For 10 crystals of space group R3m, the table gives the minimum direct gaps as calculated with r2SCAN. The calculations were run in VASP 6.6.1. Before these calculations, the structures had been relaxed with r2SCAN+D3(BJ). The mean atomic mass column does not come from the calculations but from the chemical formula.

| crystal | mean atomic mass (u) | minimum direct gap (eV) |
|---|---|---|
| SeCO | 35.66 | 4.49 |
| TeCO | 51.87 | 3.34 |
| Ga2SeS | 62.62 | 1.75 |
| GaInSeS | 73.89 | 1.12 |
| ZrSe2 | 83.06 | 1.10 |
| MoSe2 | 84.63 | 1.56 |
| MoTeS | 85.20 | 1.52 |
| SiPbAs2 | 96.28 | 0.49 |
| Bi2Te2Se | 150.43 | 0.82 |
| Bi3SbTe6 | 151.43 | 0.56 |

As a rule, a larger minimum direct gap goes with a lower mean atomic mass in this table, with some exceptions. MoSe2 and GaInSeS go against this. The minimum direct gap of MoSe2 is larger (1.56 eV against 1.12 eV), but its mean atomic mass is higher than that of GaInSeS (84.63 u against 73.89 u).

MoTeS and ZrSe2 go against the tendency as well: MoTeS has the larger minimum direct gap (1.52 eV against 1.10 eV), yet its mean atomic mass of 85.20 u is higher than the 83.06 u of ZrSe2. The minimum direct gap ranges from 0.49 eV for SiPbAs2 to 4.49 eV for SeCO.